Calculated band gaps of crystals of space group Pm that contain selenium

I used FLEUR with PBE to calculate the band gaps of 11 crystals of space group Pm that contain selenium. The table collects the results. Before the calculations, the crystal structures had been relaxed with PBEsol. The mean atomic mass in the table is not a calculated result. It follows from the formula. Calculated with PBE, band gaps are usually smaller than those found in measurements.

\begin{tabular}{lrr}
\hline
crystal & band gap (eV) & mean atomic mass (u) \\
\hline
Ge4TeSeS2 & 0.148 & 70.2 \\
Cd4Te2SeS & 0.185 & 102.0 \\
Ga4SeS3 & 1.767 & 56.8 \\
PdPtTe2Se2 & 0.000 & 119.1 \\
Sn2Pb2TeSeS2 & 0.000 & 115.3 \\
Na2Sb2TeSe3 & 0.686 & 81.8 \\
Fe2TeSeS2 & 0.247 & 63.7 \\
Zn4SeS3 & 1.886 & 54.6 \\
In4SeS3 & 0.726 & 79.3 \\
ZnHg3TeSe2S & 0.000 & 123.1 \\
Cd4SeS3 & 0.977 & 78.1 \\
\hline
\end{tabular}

The band gap and the mean atomic mass tend to move in opposite directions, with some exceptions. One deviation concerns Na2Sb2TeSe3 and Ge4TeSeS2: with 0.686 eV against 0.148 eV, Na2Sb2TeSe3 has the larger band gap, yet its mean atomic mass, 81.8 u, is higher than the 70.2 u of Ge4TeSeS2. The same break occurs between In4SeS3 and Fe2TeSeS2, too. In my data In4SeS3 has a band gap of 0.726 eV and Fe2TeSeS2 one of 0.247 eV, so the band gap of In4SeS3 is larger. Even so, the mean atomic mass of In4SeS3 comes out at 79.3 u, which is higher than the 63.7 u of Fe2TeSeS2. Averaged over the 7 crystals that contain tellurium, the band gap is 0.181 eV. For the rest it is 1.339 eV.